For 12 crystals of space group Cm we calculated the volume per atom, density and band gap with LDA in SIESTA 5.4.2, and the results are gathered in the table below. Note on the columns: the mean atomic mass follows from the formula alone and does not depend on the calculations.

| crystal | volume per atom (Å³) | density (g/cm³) | mean atomic mass (u) | band gap (eV) |
|---|---|---|---|---|
| TaW3S8 | 16.917 | 8.090 | 82.41 | 0.00 |
| ReMoS4 | 16.627 | 6.831 | 68.40 | 0.00 |
| ZnHgS2 | 21.710 | 6.312 | 82.52 | 0.59 |
| MgZn6CdO8 | 11.964 | 5.699 | 41.06 | 0.99 |
| YGaN2 | 13.954 | 5.553 | 46.66 | 1.45 |
| Ge7Sn | 24.091 | 5.403 | 78.39 | 0.00 |
| Ga4In2Se3S3 | 23.715 | 4.911 | 70.14 | 0.80 |
| ZnCd3S4 | 22.703 | 4.854 | 66.36 | 1.31 |
| Zr2Si2SO7 | 11.822 | 4.479 | 31.89 | 2.69 |
| NaLiSi2Ge2N6 | 10.878 | 4.012 | 26.28 | 3.75 |
| Al3InB2N6 | 11.403 | 3.658 | 25.12 | 1.09 |
| Al3GaB2N6 | 10.853 | 3.268 | 21.36 | 2.05 |

Of all the crystals in the table, Ge7Sn has the largest volume per atom at 24.091 Å³, while Al3GaB2N6 has the smallest at 10.853 Å³. The mean atomic mass and the volume per atom broadly move together here, with a higher mean atomic mass typically paired with a larger volume per atom. TaW3S8 and Ga4In2Se3S3 break the pattern: TaW3S8 has the higher mean atomic mass of the two (82.41 u versus 70.14 u), and still its volume per atom (16.917 Å³) is smaller than that of Ga4In2Se3S3 (23.715 Å³). Averaged over the 4 crystals that contain nitrogen, the volume per atom is 11.772 Å³, compared with 18.694 Å³ for the rest. With LDA, calculated band gaps tend to come out smaller than the measured values.